## Crystals that contain tungsten compared by density, mean nearest-neighbour distance and minimum direct gap

We start from 12 crystals that contain tungsten. For each of them the table gives the density, mean nearest-neighbour distance and minimum direct gap, calculated at the r2SCAN+D3(BJ)-ATM level with the unnamed plane-wave code.

```
crystal   structure  density (g/cm³)  mean nearest-neighbour distance (Å)  minimum direct gap (eV)
WSeS         P6_3mc            8.404                                 2.45                    1.762
W2SeS3         C2/m            7.950                                 2.42                    1.724
WSeS           C2/m            8.327                                 2.44                    1.671
WSe2         P6_3mc            9.000                                 2.53                    1.642
WMo3S8           Cm            5.554                                 2.40                    1.638
WTeS            R3m            8.790                                 2.52                    1.622
WMoO4         P-6m2            8.298                                 2.03                    1.476
WSeS             Pm            8.366                                 2.45                    1.350
W3SeS5           Cm            7.809                                 2.42                    1.280
W4Te3Se5         Pm            9.170                                 2.58                    1.119
WSeS          P-6m2            8.391                                 2.47                    0.955
WSi3O8         Immm            6.332                                 1.79                    0.287
```

Crystals with a larger mean nearest-neighbour distance mostly have a higher density as well, although this is a tendency rather than a strict rule. W3SeS5 and WMoO4 go against this. The mean nearest-neighbour distance is larger for W3SeS5 (2.42 Å) than for WMoO4 (2.03 Å), whereas the density of W3SeS5, 7.809 g/cm³, is lower than that of WMoO4, 8.298 g/cm³. Compare W2SeS3 and WMo3S8. The mean nearest-neighbour distance hardly differs (2.42 Å against 2.40 Å), while the density differs clearly (7.950 g/cm³ against 5.554 g/cm³).